## Calculated band gaps of crystals of space group P-6m2

With MS2 in GPAW 26.7.0, the band gaps were calculated for 11 crystals of space group P-6m2. The table collects the results. Before these calculations, the crystal structures had been relaxed with PBE. No calculation is needed for the mean atomic mass, which follows from the formula alone.

```
crystal,mean atomic mass (u),band gap (eV)
Sc2GaInO6,37,2.460
Y2MgSe4,74,1.878
Mg2ZnCdAgAu,89,0.000
Al2GaInO6,33,1.995
Y2GaInO6,46,2.413
In2NiCu2Ag,87,0.000
Mg2Zn2AgAu,81,0.000
NaLiS2,24,1.769
Ti2PBr,52,0.000
K6AsP,43,0.423
In2NiCu2Au,102,0.000
```

The 3 crystals that contain gallium have a mean band gap of 2.289 eV. For the others, the mean is 0.509 eV. As a tendency, band gap drops as mean atomic mass grows. Entries with a higher mean atomic mass generally show a smaller band gap. One exception is Y2GaInO6: its mean atomic mass is higher than that of NaLiS2 (46 u against 24 u), yet its band gap is larger, at 2.413 eV against 1.769 eV. With a mean atomic mass of 74 u against 43 u for K6AsP, Y2MgSe4 has the higher mean atomic mass of the two. Here too the tendency fails, since the band gap of Y2MgSe4 (1.878 eV) is larger than that of K6AsP (0.423 eV).